# Table of elastic constant C12, shear modulus and effective electron mass for crystals that contain selenium

The table lists elastic constant C12, shear modulus and effective electron mass for 12 crystals that contain selenium, calculated with LDA in CP2K.

| crystal | structure | C12 (GPa) | shear modulus (GPa) | electron mass (mₑ) |
|---|---|---|---|---|
| Mo2TeSeS2 | R3m | 53 | 40 | 0.538 |
| MoTeSe | P-6m2 | 41 | 36 | 0.666 |
| Bi2SeO2 | I4/mmm | 81 | 35 | 0.147 |
| Al2GeSe | I-42d | 50 | 34 | 0.320 |
| SiSeS | P3m1 | 45 | 31 | 0.303 |
| Zn4TeSe3 | P3m1 | 49 | 29 | 0.083 |
| Zn2TeSe | P3m1 | 45 | 28 | 0.084 |
| ScSbSe3 | R3m | 29 | 27 | 0.669 |
| MnBi2Te2Se2 | R-3m | 32 | 27 | 0.692 |
| ScSb3Te2Se4 | R3m | 27 | 25 | 0.328 |
| Al2Cd2Se5 | P-3m1 | 40 | 20 | 0.117 |
| Ga4Te2SeS | P3m1 | 27 | 17 | 0.146 |

Crystals with a higher elastic constant C12 mostly have a higher shear modulus as well. Counterexample: Zn4TeSe3, elastic constant C12 49 GPa, shear modulus 29 GPa, against MoTeSe, elastic constant C12 41 GPa, shear modulus 36 GPa. The elastic constant C12 is higher for Zn4TeSe3, the shear modulus lower.

Some of these crystals exist only on paper, and calculations of this kind do not show which of them can be made.